Summary of density and lattice parameter c for crystals of space group R3c that contain oxygen

Using LAMMPS with rigid-ion Morse, we calculated the density and lattice parameter c of 11 crystals of space group R3c that contain oxygen. The table summarizes the values.

| crystal | density (g/cm³) | c (Å) |
|---|---|---|
| ZnSiO3 | 5.31 | 12.92 |
| ZnGeO3 | 6.54 | 13.25 |
| TiMnO3 | 4.66 | 13.49 |
| CrFeO3 | 5.35 | 13.51 |
| TiNiO3 | 5.05 | 13.66 |
| MnSnO3 | 6.23 | 14.18 |
| NiSnO3 | 6.76 | 14.20 |
| ZnSnO3 | 6.99 | 14.20 |
| MgSnO3 | 5.65 | 14.21 |
| ZrZnO3 | 5.89 | 14.45 |
| MgZrO3 | 4.63 | 14.47 |

The highest density in the table belongs to ZnSnO3 (6.99 g/cm³), and the lowest belongs to MgZrO3 (4.63 g/cm³). The density does not follow the lattice parameter c in any clear way across this set.